The table lists the shear modulus, minimum optical phonon frequency and transverse speed of sound of 17 crystals of three elements, calculated with PET-OMat-S in UPET.

```
crystal     structure  shear modulus (GPa)  min. optical phonon at Γ (cm⁻¹)  transverse speed of sound (km/s)
VWN2             C2/c                  234                           -68.27                             4.518
Ta4Co7Ni         C2/m                  113                           -29.18                             2.945
Zn2HgTe3         P3m1                   18                            25.61                             1.702
Li18Ga5Si3       P3m1                   20                            34.09                             2.955
NbInBi             Cc                   38                            44.13                             1.995
Ta2PdO6      P4_2/mnm                   70                            48.92                             2.896
Nb3WO8           Pmmm                   87                            55.03                             3.615
NbW2Mo3          Cmm2                  106                            66.80                             2.883
Co2NiTe4       spinel                   31                            82.94                             2.011
Hf3RuN4          R-3m                  152                            84.40                             3.422
Mn3Co2Ni7        Pmmm                   86                           112.03                             3.169
HfGeO4           Cmmm                  107                           113.17                             3.709
Fe3Co4Ni5        Pmm2                   89                           113.93                             3.189
AlCuRu2       Heusler                   75                           137.11                             2.866
Si2SnC           Fmm2                   52                           142.11                             3.552
Li4WO4           I4/m                   33                           188.03                             2.635
AlFeO3            R32                  107                           194.06                             4.881
```

A higher transverse speed of sound usually goes with a higher shear modulus in this set. The trend fails for Si2SnC against NbW2Mo3: Si2SnC leads in transverse speed of sound (3.552 km/s against 2.883 km/s), but its shear modulus is lower (52 GPa against 106 GPa). Read negative entries in this phonon table as imaginary frequencies. Where one appears, the structure does not hold as a stable form.